## Formation energy, volume per atom and density of crystals that contain antimony

Below are 13 crystals that contain antimony with their formation energy, volume per atom and density. The values come from calculations with PET-OMAD-S, run in UPET 0.3.1. Note on the mean atomic mass: it is taken from the formula. It was not calculated.

| crystal | structure | formation energy (eV/atom) | mean atomic mass (u) | volume per atom (Å³) | density (g/cm³) |
|---|---|---|---|---|---|
| AlGaSbAs | C2/m | 0.006 | 73 | 20.2 | 6.02 |
| SnSb | P4/mmm | −0.028 | 120 | 28.2 | 7.08 |
| InSbS2 | R-3m | −0.296 | 75 | 23.6 | 5.28 |
| LiSbS2 | R-3m | −0.697 | 48 | 19.8 | 4.04 |
| Al2In3SbP4 | Cm | −0.258 | 64 | 24.9 | 4.30 |
| Ga4SbAs3 | R3m | −0.243 | 78 | 24.1 | 5.38 |
| Al2GaIn2Sb5 | Cm | −0.094 | 96 | 31.0 | 5.15 |
| Pt7Sb | Fm-3m | −0.101 | 186 | 15.6 | 19.75 |
| BSb | zinc blende | 0.361 | 66 | 17.8 | 6.18 |
| GaInSb2N4 | I-4 | 0.379 | 61 | 15.8 | 6.37 |
| Ga2BiSb | R3m | −0.027 | 118 | 30.0 | 6.50 |
| CdSnSbI | Pmmn | −0.185 | 120 | 29.5 | 6.75 |
| Nb2Cd3Sb2P2 | Cmm2 | 0.051 | 92 | 24.3 | 6.28 |

The density is highest for Pt7Sb (19.75 g/cm³) and lowest for LiSbS2 (4.04 g/cm³). Crystals with a higher density mostly have a higher mean atomic mass. One exception is GaInSb2N4. It has a higher density than Al2GaIn2Sb5 (6.37 g/cm³ against 5.15 g/cm³), but a lower mean atomic mass (61 u against 96 u). The atoms of Al2GaIn2Sb5 are heavier than those of GaInSb2N4. They also take more room, with 31.0 Å³ per atom against 15.8 Å³. That makes Al2GaIn2Sb5 the less dense of the two.